# Crystals of space group R3m that contain sulfur: effective hole mass and effective electron mass

The effective hole mass and effective electron mass of 8 crystals of space group R3m that contain sulfur are given in the table below. None of these values is measured: each was calculated with LDA in SIESTA. The geometries come from an earlier relaxation with PBEsol.

| crystal | hole mass (mₑ) | electron mass (mₑ) |
|---|---|---|
| Zn5Se2S3 | 0.358 | 0.137 |
| Zn3BeSeS3 | 0.376 | 0.178 |
| Zn4CdS5 | 0.517 | 0.157 |
| Zn2Cd3Se2S3 | 0.251 | 0.101 |
| TaCu3SeS3 | 0.700 | 1.098 |
| Zn2Pb3Se2S3 | 0.644 | 0.608 |
| Mg4Cd3Se3S4 | 0.435 | 0.161 |
| Mg3Zn2Se2S3 | 0.441 | 0.162 |

Of the crystals in the table, TaCu3SeS3 has the largest effective hole mass (0.700 mₑ) and Zn2Cd3Se2S3 has the smallest effective hole mass (0.251 mₑ). On the whole, crystals with a larger effective hole mass also have a larger effective electron mass, although the pattern is not perfect. Zn4CdS5 goes against this. Its effective hole mass is larger than that of Zn3BeSeS3 (0.517 mₑ against 0.376 mₑ), yet its effective electron mass is smaller (0.157 mₑ against 0.178 mₑ).